This table lists 12 point defects in crystals that contain palladium together with their density of states near the Fermi level and distance to the site's neighbours, each computed with PBEsol as implemented in VASP.

| crystal | crystal structure | defect | DOS within 0.4 eV of the Fermi level (states/eV per atom) | mean distance to neighbours (Å) |
|---|---|---|---|---|
| PdTe2 | CdI2 type | P-doped, cell of 27 atoms | 0.421 | 2.449 |
| CoPdSi4 | P4/mmm | Au-doped, cell of 24 atoms | 0.236 | 2.542 |
| PdPtSi2 | Pmn2_1 | 12.5% Co | 0.258 | 2.570 |
| Ni2Pd | Immm | 25% Pt | 1.485 | 2.624 |
| MnFeNi3Pd3 | Pmmm | 16.7% Li | 0.714 | 2.630 |
| Ni3PdSi4 | Pm | 12.5% In | 0.289 | 2.636 |
| GaPd5As | P4/mmm | Ge-doped, cell of 28 atoms | 0.224 | 2.755 |
| ScPd3 | Cu3Au type | Al-doped, cell of 32 atoms | 0.332 | 2.779 |
| AgAuPd2 | P2/m | Zn-doped, cell of 32 atoms | 0.516 | 2.787 |
| AlPd | CsCl type | Pb-doped, cell of 32 atoms | 0.341 | 2.799 |
| Ti2Pd3Si2 | R3m | 12.5% Ge | 0.476 | 2.828 |
| In5Ni2AuPd2 | Pm | 10% Mg | 0.446 | 2.889 |

Values of the distance to the site's neighbours range from 2.449 Å for P-doped PdTe2 to 2.889 Å for In5Ni2AuPd2 with 10% Mg. For the crystals listed, knowledge of the density of states near the Fermi level gives little indication of the distance to the site's neighbours.